Minimum direct gap and electron affinity across a set of films with (0001) faces that contain oxygen

For 9 films with (0001) faces that contain oxygen the table gives minimum direct gap and electron affinity. The numbers were calculated with PBE, run in CP2K 2026.2. The atoms sit where a prior PBEsol relaxation put them.

```
crystal         crystal structure    film  minimum direct gap (eV)  electron affinity (eV)
GeO2(0001)                 P3_221  15.2 Å                    3.546                   4.880
SiO2(0001)                 P3_221   5.5 Å                    3.844                   4.590
LiNbO3(0001)                  R-3  14.2 Å                    3.985                   2.924
GaInO3(0001)                  R-3   9.4 Å                    1.915                   4.579
In2O3(0001)                  R-3c   4.8 Å                    1.250                   4.389
Mg2Pt3O8(0001)               R-3m   4.8 Å                    1.670                   2.657
Ga2O3(0001)                  R-3c   6.7 Å                    3.175                   4.170
Sc2O3(0001)                  R-3c   4.7 Å                    2.981                   1.352
SnO2(0001)                 P3_221  10.4 Å                    1.896                   5.376
```

Knowing the minimum direct gap here tells you little about the electron affinity. Looking at minimum direct gap, the range runs from 1.250 eV for In2O3(0001) up to 3.985 eV for LiNbO3(0001).